The following table gives electron affinity, minimum direct gap, layer spacing and energy above the bulk for 9 sheets that contain cadmium. The values were obtained with r2SCAN+D3(BJ), as implemented in VASP.

| crystal | form | electron affinity (eV) | minimum direct gap (eV) | layer spacing (Å) | energy above the bulk (J/m²) |
|---|---|---|---|---|---|
| MgCdH4O4 | 2 layers | 1.169 | 3.18 | 4.5985 | 0.63 |
| CdH2O2 | 2 layers | 1.958 | 2.62 | 4.5971 | 0.61 |
| CdMoTeO6 | 2 layers | 4.836 | 3.57 | 9.0649 | 0.56 |
| CdPSe3 | 2 layers | 4.146 | 2.08 | 6.7715 | 0.29 |
| CdBr2 | 5 layers | 4.031 | 3.55 | 6.3345 | 0.20 |
| CdGeBr6 | 2 layers | 5.424 | 1.86 | 6.1604 | 0.20 |
| MgCd2Cl6 | 2 layers | 3.633 | 4.73 | 5.8997 | 0.20 |
| Cd3Br4Cl2 | 2 layers | 3.849 | 3.92 | 6.2460 | 0.20 |
| Cd2I3Cl | 3 layers | 4.161 | 2.47 | 6.8430 | 0.18 |

In this set, CdH2O2 has the smallest layer spacing, 4.5971 Å, and CdMoTeO6 the largest, 9.0649 Å. As a tendency, the electron affinity is larger for the crystals with a larger layer spacing. CdPSe3 and CdGeBr6 run against this tendency. The layer spacing is 6.7715 Å for CdPSe3 and 6.1604 Å for CdGeBr6, but the electron affinity of CdPSe3, 4.146 eV, is smaller than that of CdGeBr6, 5.424 eV.